Calculated mean nearest-neighbour distance, density of states near the Fermi level and formation energy of crystals that contain niobium

Listed below are 10 crystals that contain niobium together with their mean nearest-neighbour distance, density of states near the Fermi level and formation energy, as calculated with PBE in CP2K 2026.2.

\begin{tabular}{lrrr}
\hline
crystal & mean nearest-neighbour distance (Å) & DOS within 0.2 eV of the Fermi level (states/eV per atom) & formation energy (eV/atom) \\
\hline
NbRe2 (I4/mmm) & 2.7393 & 0.82 & 0.0059 \\
Nb4Se3 (R-3m) & 2.6754 & 0.84 & -0.2255 \\
Ta3Nb3Al2 (Pmm2) & 2.6394 & 1.40 & -0.1504 \\
ZrNbSi (P3m1) & 2.5816 & 0.66 & -0.1969 \\
Ta2NbVSi4 (Pmmm) & 2.5542 & 0.52 & -0.2678 \\
HfNbC2 (P-3m1) & 2.3077 & 0.33 & -0.3810 \\
Ta2Nb2WB5 (R-3m) & 2.2810 & 0.26 & -0.5703 \\
HfNb3N4 (Pm-3m) & 2.2226 & 0.45 & -1.2617 \\
Ta3NbN4 (Pmm2) & 2.2207 & 0.04 & -1.2721 \\
TaNb2CN2 (Immm) & 2.1849 & 0.43 & -0.8957 \\
\hline
\end{tabular}

There is a general tendency for the mean nearest-neighbour distance to be larger where the formation energy is higher. A counterexample is provided by Ta3Nb3Al2 and Nb4Se3. With a formation energy of -0.1504 eV/atom, Ta3Nb3Al2 lies above Nb4Se3 at -0.2255 eV/atom, but its mean nearest-neighbour distance, at 2.6394 Å, is smaller than the 2.6754 Å found for Nb4Se3.